# Crystals of two elements: calculated quasiparticle mass enhancement and maximum instantaneous d-shell moment

Using w2dynamics with PBEsol+DMFT, quasiparticle mass enhancement and maximum instantaneous d-shell moment were calculated for 7 crystals of two elements. The table gives the results. Structures used here were first relaxed at the r2SCAN level. The calculations assume a paramagnet at 600 K. The column for mean atomic mass is taken from the formula of each crystal.

\begin{tabular}{lrrr}
\hline
crystal & mass enhancement & mean atomic mass (u) & max. instantaneous moment of a d shell (μB) \\
\hline
TiAu (P4/nmm) & 1.154 & 122.4 & 1.66 \\
HfCo (CsCl type) & 1.752 & 118.7 & 1.50 \\
Mo3Si (Pm-3n) & 1.093 & 79.0 & 1.74 \\
InNi3 (P6\_3/mmc) & 1.868 & 72.7 & 1.00 \\
Ni2Si (antifluorite) & 1.248 & 48.5 & 0.98 \\
Ti5S4 (I4/m) & 1.245 & 40.8 & 1.62 \\
VB (Cmcm) & 1.181 & 30.9 & 1.76 \\
\hline
\end{tabular}

In general, the quasiparticle mass enhancement falls as the maximum instantaneous d-shell moment rises, with a few departures. Not every pair fits. HfCo has 1.50 μB for the maximum instantaneous d-shell moment and Ni2Si has 0.98 μB, but the quasiparticle mass enhancement of HfCo (1.752) is larger than that of Ni2Si (1.248). Between Mo3Si (1.093) and InNi3 (1.868) lies the whole spread of quasiparticle mass enhancement in this table.